Elastic constant C33, Debye temperature and elastic constant C13 for a set of crystals that contain silicon

Below are the elastic constant C33, Debye temperature and elastic constant C13 for 11 crystals that contain silicon, calculated with PET-OMat-S as implemented in UPET.

| crystal | structure | C33 (GPa) | elastic Debye temperature (K) | C13 (GPa) |
|---|---|---|---|---|
| TaMnSi | P-62m | 251 | 460 | 140.89 |
| LaPd2Si | R-3m | 112 | 199 | 69.93 |
| NiPtSi | I-4m2 | 220 | 266 | 165.25 |
| Pd3Ru2Si10 | I4/mmm | 146 | 195 | 135.89 |
| Zr5SiN8 | R-3m | 312 | 532 | 114.16 |
| FePtSi4 | R-3m | 240 | 354 | 122.79 |
| HfVSiC | P4/mmm | 454 | 409 | 51.53 |
| CoNi2RuSi8 | P4mm | 197 | 417 | 137.43 |
| Si2SnC3 | P3m1 | 417 | 746 | 63.66 |
| TaV2SiC2 | P3m1 | 369 | 597 | 156.79 |
| HfSi2C3 | P3m1 | 412 | 505 | 72.33 |

The Debye temperature is highest for Si2SnC3, at 746 K, and lowest for Pd3Ru2Si10, at 195 K. Crystals with a higher elastic constant C33 tend to have a higher Debye temperature as well, though the trend is not strict. One pair that goes against the trend is HfVSiC and Zr5SiN8. The elastic constant C33 is 454 GPa for HfVSiC and 312 GPa for Zr5SiN8, while the Debye temperature is 409 K and 532 K, so the Debye temperature of HfVSiC is lower despite its higher elastic constant C33. Likewise, the elastic constant C33 of FePtSi4 is higher than that of CoNi2RuSi8 (240 GPa compared with 197 GPa), although its Debye temperature (354 K) is lower than the 417 K found for CoNi2RuSi8. The mean Debye temperature is 564 K over the 4 crystals that contain carbon and 346 K over the others. Si2SnC3 and HfSi2C3 are close in elastic constant C33 (417 GPa compared with 412 GPa) while their Debye temperature values, 746 K and 505 K, are well apart.